Mean nearest-neighbour distance and formation energy across a set of crystals that contain antimony

The entries of the following table give the mean nearest-neighbour distance and formation energy of 9 crystals that contain antimony, as computed with r2SCAN in GPAW. Unlike the other columns, the mean atomic mass does not come from the calculations. It is fixed by the formula of each crystal.

| crystal | mean nearest-neighbour distance (Å) | formation energy (eV/atom) | mean atomic mass (u) |
|---|---|---|---|
| YSb (CsCl type) | 3.288 | -0.9644 | 105.33 |
| BaSb (P-6m2) | 3.284 | -1.1909 | 129.55 |
| SrSn2Sb2 (P-3m1) | 3.060 | -0.3159 | 113.71 |
| GeSb2Te4 (I-4m2) | 3.001 | 0.0132 | 118.08 |
| GaInSb2 (R3m) | 2.699 | -0.2238 | 107.02 |
| Ga2In2Sb3As (Pmm2) | 2.651 | -0.2582 | 101.16 |
| NaSbS2 (C2/c) | 2.566 | -0.8303 | 52.22 |
| Ga3In2SbAs4 (Cm) | 2.510 | -0.3755 | 86.03 |
| AlGa3SbAs3 (Pmm2) | 2.484 | -0.4250 | 72.83 |

At 3.288 Å, the mean nearest-neighbour distance of YSb is largest among these crystals, and at 2.484 Å, that of AlGa3SbAs3 is smallest. The mean atomic mass and the mean nearest-neighbour distance broadly rise together. Where the mean atomic mass is higher, the mean nearest-neighbour distance is usually larger too. The trend does not hold for every pair. For GeSb2Te4 the mean atomic mass is 118.08 u, higher than the 105.33 u of YSb, but the mean nearest-neighbour distance of GeSb2Te4 is 3.001 Å, which is smaller than the 3.288 Å found for YSb.